The lattice parameter b and mean nearest-neighbour distance listed here for 13 crystals of space group Pnma that contain selenium are calculated values (LDA, CP2K 2026.2).

```
crystal,b (Å),mean nearest-neighbour distance (Å)
FeSe,3.478,2.29
InSe,3.926,2.69
GaSbSe3,3.929,2.45
BiSbSe3,4.031,2.72
BiSeBr,4.071,2.84
TiSe,3.400,2.49
CuPSe,3.719,2.22
SbAsSe3,3.824,2.58
ScSbSe3,3.927,2.66
Sb2Se3,3.974,2.67
Bi2Se3,4.090,2.78
In2Se3,3.905,2.58
As2Se3,3.706,2.48
```

Crystals with a larger lattice parameter b tend to have a larger mean nearest-neighbour distance. Not every pair fits. Although the lattice parameter b of GaSbSe3 is larger than that of SbAsSe3 (3.929 Å, 3.824 Å), its mean nearest-neighbour distance, 2.45 Å, is smaller than the 2.58 Å of SbAsSe3.